## Calculated defect formation energy and maximum gap near the Fermi level of point defects in crystals that contain carbon

We collect here the defect formation energy and maximum gap near the Fermi level of 9 point defects in crystals that contain carbon. Each value was computed with PBE using GPAW.

```
crystal   crystal structure                                             defect  defect formation energy (eV)  max. gap near the Fermi level (eV)
VSbC2                   R3m                 Sb-on-V antisite, cell of 28 atoms                         1.811                                 0.8
Si5SnC6                  R3          C vacancy (site 3 of 4), cell of 23 atoms                         4.728                                 1.4
TiSiC2                 P3m1  Si-on-Ti antisite (site 2 of 2), cell of 32 atoms                         0.394                                 1.1
Ti2Si3C5               P3m1          C vacancy (site 2 of 5), cell of 29 atoms                         2.543                                 0.9
K2PdC2                P-3m1                   K interstitial, cell of 31 atoms                         0.905                                 1.3
Si4GeC5               I-4m2                Si-on-Ge antisite, cell of 50 atoms                        −1.336                                 1.4
Si6GeC5                P31m   Ge-on-C antisite (site 1 of 2), cell of 36 atoms                         3.780                                 0.7
Si3SnC4               P-43m                 C-on-Si antisite, cell of 32 atoms                         4.168                                 1.7
Si5Ge2C                 I-4                  Li interstitial, cell of 33 atoms                         0.446                                 0.3
```

The maximum gap near the Fermi level varies without a clear dependence on the defect formation energy. A mean maximum gap near the Fermi level of 0.8 eV is found for the 3 crystals that contain germanium. The other crystals give a mean of 1.2 eV. Of the crystals listed, the C-on-Si antisite in Si3SnC4 has the largest maximum gap near the Fermi level, at 1.7 eV. The smallest maximum gap near the Fermi level belongs to the Li interstitial in Si5Ge2C, at 0.3 eV.

All defects considered here carry no charge. Atoms are exchanged with the pure elements in computing their energies.